# Computed minimum direct gap and effective hole mass of selected crystals of space group P-4m2

This table collects calculated minimum direct gap and effective hole mass for 9 crystals of space group P-4m2. All values come from GLLB-SC calculations carried out in GPAW. The crystal structures had previously been relaxed with PBE.

| crystal | minimum direct gap (eV) | hole mass (mₑ) |
|---|---|---|
| Si5Ge6Sn | 0.62 | 0.13 |
| Al2Ga4Sb3P3 | 0.73 | 0.15 |
| Zn2TeS | 1.69 | 0.27 |
| Zn2SeS | 2.63 | 0.33 |
| ZrHfSe4 | 1.12 | 0.35 |
| GeSiC2 | 2.91 | 0.42 |
| ZrHfS4 | 2.01 | 0.49 |
| MgZnO2 | 4.20 | 1.07 |
| NbAlO4 | 4.22 | 1.16 |

Crystals with a larger minimum direct gap tend to have a larger effective hole mass as well, although the relation is not strict. The tendency does not hold for Zn2TeS and ZrHfSe4. With a minimum direct gap of 1.69 eV, Zn2TeS exceeds ZrHfSe4 (1.12 eV), while its effective hole mass of 0.27 mₑ is smaller than the 0.35 mₑ of ZrHfSe4. Of the crystals listed, NbAlO4 has the largest effective hole mass, at 1.16 mₑ, and Si5Ge6Sn the smallest, at 0.13 mₑ.